# Crystals of space group P-6 that contain germanium: lattice parameter a and density

For 7 crystals of space group P-6 that contain germanium, the lattice parameter a and density given below were calculated with MACE-MPA-0, using MACE. Unlike the other columns, the mean atomic mass is obtained directly from the formula and not from the calculations.

| crystal | a (Å) | mean atomic mass (u) | density (g/cm³) |
|---|---|---|---|
| Pd4SiGe | 6.6231 | 87.7 | 9.72 |
| Pt4SiGe | 6.5766 | 146.8 | 15.95 |
| Ni3Pd3Si2Ge | 6.1699 | 69.3 | 8.83 |
| Hf3Rh3SiGe2 | 6.6565 | 113.1 | 11.41 |
| Ni4SiGe | 6.5557 | 55.9 | 8.08 |
| TaIr6SiGe | 7.3013 | 159.4 | 18.28 |
| TaNi6SiGe | 6.8128 | 70.4 | 9.75 |

Of the crystals listed, TaIr6SiGe has the largest lattice parameter a (7.3013 Å) and Ni3Pd3Si2Ge the smallest (6.1699 Å). The lattice parameter a and the density tend to increase together across the table.

TaNi6SiGe departs from this tendency: its lattice parameter a is larger than that of Pt4SiGe (6.8128 Å against 6.5766 Å), yet its density is lower (9.75 g/cm³ against 15.95 g/cm³). In the series Ni4SiGe 6.5557 Å, Pd4SiGe 6.6231 Å, Pt4SiGe 6.5766 Å, in which one element is replaced by the next member of its group, the lattice parameter a does not change monotonically. Although their lattice parameter a is almost equal, 6.5766 Å for Pt4SiGe and 6.5557 Å for Ni4SiGe, the two differ clearly in density: 15.95 g/cm³ against 8.08 g/cm³.